For 10 crystals of space group Cm we list here the formation energy and mean nearest-neighbour distance, which were obtained from calculations with MACE-MPA-0+D3(BJ), carried out in MACE. Unlike the other columns, the mean atomic mass requires no calculation of this kind, since it is fixed by the formula alone.

| crystal | formation energy (eV/atom) | mean atomic mass (u) | mean nearest-neighbour distance (Å) |
|---|---|---|---|
| Bi5SbTe8S | −0.247 | 148.0 | 3.0174 |
| AlGa2In3Sb6 | −0.060 | 103.5 | 2.7069 |
| GaIn2Sb2As | −0.106 | 103.0 | 2.5957 |
| In8AsP7 | −0.178 | 75.6 | 2.5654 |
| MgZnCd2Se4 | −0.756 | 78.8 | 2.5400 |
| Ga4Te2SeS | −0.480 | 80.6 | 2.4644 |
| GaInAsP | −0.235 | 72.6 | 2.4438 |
| Ga3InS4 | −0.680 | 56.5 | 2.3710 |
| La2YScO6 | −3.640 | 50.8 | 2.2071 |
| ZrHf5N6O3 | −2.327 | 74.4 | 2.1113 |

The mean atomic mass broadly follows the mean nearest-neighbour distance, so that crystals whose mean nearest-neighbour distance is larger tend to have a mean atomic mass that is higher too. A departure from this tendency is seen for In8AsP7 and Ga4Te2SeS. Of the two, In8AsP7 has the larger mean nearest-neighbour distance, 2.5654 Å compared with 2.4644 Å, whereas its mean atomic mass, 75.6 u, is lower than the 80.6 u of Ga4Te2SeS. Among these crystals the mean nearest-neighbour distance is largest for Bi5SbTe8S, at 3.0174 Å, and smallest for ZrHf5N6O3, at 2.1113 Å.